### Calculated electron affinity and band gap for films with (010) faces

Calculated with PBEsol in VASP, the electron affinity and band gap of 12 films with (010) faces are listed here.

```
crystal         crystal structure    film  electron affinity (eV)  band gap (eV)
BaCl2(010)                   Pnma   4.7 Å                     2.1            5.7
PbCO3(010)                   Pnma  10.3 Å                     3.4            3.4
ScInCu2O4(010)               C2/m   8.1 Å                     3.6            0.8
AlInAsP(010)                   Cc   4.1 Å                     3.7            1.8
YIn2Cu3O6(010)               C2/m  10.1 Å                     3.9            0.9
Al3GaP4(010)                   Cm   7.7 Å                     4.0            1.8
LiInSe2(010)               Pna2_1  12.6 Å                     4.2            1.8
GeSe2(010)                   Fdd2  21.6 Å                     4.5            1.4
Ag2SO4(010)                  Fddd   8.5 Å                     4.9            1.3
OsP2(010)                    Pnnm  17.7 Å                     4.9            0.6
In2O3(010)                   Pbcn   5.5 Å                     5.7            0.7
NiWO4(010)                   P2/c  16.9 Å                     6.9            0.4
```

A larger band gap tends to go with a smaller electron affinity, with some exceptions. An exception is LiInSe2(010). Its band gap, 1.8 eV, is larger than that of ScInCu2O4(010), 0.8 eV, but its electron affinity, 4.2 eV, is larger than the 3.6 eV of ScInCu2O4(010). At the ends of the electron affinity range stand BaCl2(010), with 2.1 eV, and NiWO4(010), with 6.9 eV.